## Transverse speed of sound and mean nearest-neighbour distance calculated for crystals of two elements

This table records the calculated transverse speed of sound and mean nearest-neighbour distance for 18 crystals of two elements. All calculations were done with LDA in SIESTA.

| crystal | structure | transverse speed of sound (km/s) | mean nearest-neighbour distance (Å) |
|---|---|---|---|
| ZnSe | rock salt | 2.7 | 2.6044 |
| MgTe | wurtzite | 1.8 | 2.7742 |
| MgS | rock salt | 4.6 | 2.5757 |
| YZn | CsCl type | 2.2 | 2.9911 |
| PtTe2 | CdI2 type | 1.9 | 2.7038 |
| NiSn | CsCl type | 1.1 | 2.7003 |
| CoSi2 | I4/mmm | 3.9 | 2.3123 |
| CO | rock salt | 6.1 | 1.9468 |
| HgTe | zinc blende | 1.4 | 2.7971 |
| BN | wurtzite | 10.8 | 1.5540 |
| Bi3Sb5 | R3m | 1.7 | 2.9561 |
| ZrRu | CsCl type | 3.1 | 2.7839 |
| Li2Se | antifluorite | 3.1 | 2.5485 |
| InTe | NiAs type | 1.9 | 3.0866 |
| TaFe3 | Cu3Au type | 2.9 | 2.5354 |
| CoGe2 | fluorite | 2.3 | 2.4055 |
| RuS2 | Pa-3 | 4.7 | 2.2468 |
| Si7Ge | I-42m | 4.7 | 2.3542 |

A larger mean nearest-neighbour distance tended to go with a lower transverse speed of sound in this set. YZn did not follow this tendency. Its mean nearest-neighbour distance was larger than that of NiSn (2.9911 Å against 2.7003 Å), yet its transverse speed of sound was higher, at 2.2 km/s against 1.1 km/s. The highest transverse speed of sound in the table was found for BN (10.8 km/s), the lowest transverse speed of sound for NiSn (1.1 km/s).